### Crystals that contain selenium: mean nearest-neighbour distance, band gap and bulk modulus

The table lists mean nearest-neighbour distance, band gap and bulk modulus for 13 crystals that contain selenium, calculated with r2SCAN+D3(BJ)-ATM in the unnamed code.

| crystal | structure | mean nearest-neighbour distance (Å) | band gap (eV) | bulk modulus (GPa) |
|---|---|---|---|---|
| HgSe | zinc blende | 2.666 | 0.0 | 52.30 |
| InSe | R3m | 2.645 | 0.8 | 25.61 |
| Hg2SeS | P-4m2 | 2.591 | 0.0 | 56.28 |
| BaLiAgGeSe4 | I-4 | 2.552 | 1.1 | 40.47 |
| BaAg2GeSe4 | I222 | 2.546 | 0.5 | 39.55 |
| BaLi2GeSe4 | I-42m | 2.542 | 1.7 | 37.67 |
| ZnCdSe2 | R3m | 2.494 | 1.2 | 58.60 |
| RuSe2 | P6_3/mmc | 2.488 | 0.0 | 49.70 |
| Mg2SeS | P-4m2 | 2.482 | 3.5 | 56.13 |
| WSeS | P-6m2 | 2.469 | 0.8 | 53.73 |
| Mg3ZnCd2Se3S3 | P31m | 2.447 | 2.2 | 58.77 |
| GaSe | P6_3/mmc | 2.445 | 1.5 | 30.00 |
| Mg3Zn2CdSe3S3 | P31m | 2.414 | 2.4 | 61.44 |

On the whole, mean nearest-neighbour distance runs against band gap: the larger the band gap, the smaller the mean nearest-neighbour distance, with exceptions. One exception: the band gap of BaLiAgGeSe4 is larger than that of RuSe2, 1.1 eV against 0.0 eV, yet its mean nearest-neighbour distance, 2.552 Å, is larger than 2.488 Å. Mean nearest-neighbour distance is largest for HgSe (2.666 Å) and smallest for Mg3Zn2CdSe3S3 (2.414 Å).